Mean nearest-neighbour distance and density calculated for crystals that contain phosphorus

The following table reports calculated mean nearest-neighbour distance and density for 13 crystals that contain phosphorus, obtained with r2SCAN+SOC in the unnamed plane-wave code.

| crystal | structure | mean nearest-neighbour distance (Å) | density (g/cm³) |
|---|---|---|---|
| Na7Ag2P3 | C2/m | 2.5853 | 1.77 |
| K4PbP2 | R-3m | 3.0443 | 2.68 |
| NaSrP | P-62m | 3.0119 | 3.09 |
| BaNa3Sr2P3 | Amm2 | 3.0213 | 3.32 |
| Al3SbAsP | P3m1 | 2.4510 | 3.54 |
| Na2Ag7P3 | C2/m | 2.4474 | 4.21 |
| Zn3In3As2PTe3 | Cm | 2.5033 | 5.44 |
| Ag3P | R-3m | 2.3934 | 5.50 |
| Ga2PN | P4/mmm | 2.3646 | 5.75 |
| Ta2V2Si4As3P | I4mm | 2.5445 | 7.71 |
| Th2AsPTe2 | P-4m2 | 3.0807 | 8.42 |
| Th4As3PTe4 | I-42m | 3.0857 | 8.56 |
| Lu2BiP | P4/nmm | 2.7190 | 8.60 |

Among the crystals considered, Lu2BiP has the highest density (8.60 g/cm³), whereas Na7Ag2P3 has the lowest density (1.77 g/cm³). No systematic correlation between the density and the mean nearest-neighbour distance is apparent in these data. Separating the 4 crystals that contain sodium from the rest gives mean values of the density of 3.10 g/cm³ and 6.24 g/cm³, respectively.

Calculations of this kind do not show whether all of these crystals can be made, and some of them exist only on paper.